Band gap and mean nearest-neighbour distance of films that contain tellurium

Each row of the table is one of 10 films that contain tellurium. The columns hold band gap and mean nearest-neighbour distance. These were obtained from calculations with PBEsol in the unnamed code.

\begin{tabular}{lrrrr}
\hline
crystal & crystal structure & film & band gap (eV) & mean nearest-neighbour distance (Å) \\
\hline
Zn4CdTeSe4(010) & Imm2 & 4.1 Å & 1.5 & 2.41 \\
Zn2Cd2TeS3(11-20) & P3m1 & 8.1 Å & 1.5 & 2.38 \\
Zn5TeSe2S2(010) & Imm2 & 8.0 Å & 1.5 & 2.36 \\
GaHgSbTe(11-20) & R3m & 4.4 Å & 1.2 & 2.64 \\
ZnTe(11-20) & P6\_422 & 5.0 Å & 1.0 & 2.58 \\
Sn3Te2Se(10-10) & P-3m1 & 3.8 Å & 0.0 & 2.86 \\
In2Te(010) & C2/m & 10.9 Å & 0.0 & 2.98 \\
Pd2Te3(10-10) & R-3 & 8.1 Å & 0.0 & 2.61 \\
NbTe2(010) & C2/m & 7.2 Å & 0.0 & 2.64 \\
Pt2TeS(10-10) & – & 7 Å, S at the surface & 0.0 & 2.64 \\
\hline
\end{tabular}

In this table, a larger mean nearest-neighbour distance tends to go with a smaller band gap. The tendency has exceptions. The tendency does not hold for every pair. For GaHgSbTe(11-20), the mean nearest-neighbour distance is larger than for Pd2Te3(10-10) (2.64 Å and 2.61 Å), but the band gap is larger (1.2 eV and 0.0 eV). Of all crystals in the table, In2Te(010) has the largest mean nearest-neighbour distance, with 2.98 Å. Zn5TeSe2S2(010) has the smallest, with 2.36 Å.